## Table of mean nearest-neighbour distance, minimum direct gap and surface energy for films with (010) faces

In the table, 7 films with (010) faces are given with their mean nearest-neighbour distance, minimum direct gap and surface energy, which were obtained from r2SCAN calculations in GPAW.

```
crystal        crystal structure    film  mean nearest-neighbour distance (Å)  minimum direct gap (eV)  surface energy (J/m²)
AlGa2As3(010)               Imm2  18.1 Å                               2.4456                     1.67                   0.71
Si2GeN4(010)              P2_1/m   5.9 Å                               1.6883                     1.98                   2.63
InI(010)                    Cmcm  12.4 Å                               3.2078                     2.03                   0.10
AlAgO2(010)               Pna2_1   3.4 Å                               1.8167                     1.95                   1.44
Sr3P4(010)                  Fdd2   4.3 Å                               2.5857                     1.63                   0.61
ZnCdSeS(010)              Pmc2_1  21.1 Å                               2.4182                     1.73                   0.43
Ga2InAs3(010)               Imm2   6.2 Å                               2.4817                     1.16                   0.71
```

- The mean nearest-neighbour distance of InI(010), 3.2078 Å, is the largest value in the table. At the other end, 1.6883 Å is obtained for Si2GeN4(010).
- In general, the mean nearest-neighbour distance is smaller where the surface energy is higher.
- Ga2InAs3(010) and ZnCdSeS(010) go against this. Although the surface energy of Ga2InAs3(010) (0.71 J/m²) is higher than that of ZnCdSeS(010) (0.43 J/m²), a larger mean nearest-neighbour distance is obtained for Ga2InAs3(010): 2.4817 Å against 2.4182 Å.